The table below lists the densities of states near the Fermi level of 9 crystals of two elements, as calculated with PBE in Elk. The geometries were not relaxed in the present calculations. They had been relaxed earlier with r2SCAN. The mean atomic mass listed in the table is not a result of the calculations but follows directly from the chemical formula.

```
crystal           DOS within 0.2 eV of the Fermi level (states/eV per atom)  mean atomic mass (u)
WSi2 (I4/mmm)                                                          0.08                    80
AlPt (R-3m)                                                            0.27                   111
InCu (R-3m)                                                            0.36                    89
AlSb (NiAs type)                                                       0.37                    74
ScP2 (P6/mmm)                                                          0.47                    36
VPt2 (Immm)                                                            0.69                   147
Ti5Te4 (I4/m)                                                          0.78                    83
ZrSi2 (fluorite)                                                       0.93                    49
PdRu (CsCl type)                                                       1.10                   104
```

At the upper end of the range, PdRu reaches a density of states near the Fermi level of 1.10 states/eV per atom. At the lower end stands WSi2, with 0.08 states/eV per atom. Within this set of crystals, the mean atomic mass gives no reliable indication of the density of states near the Fermi level.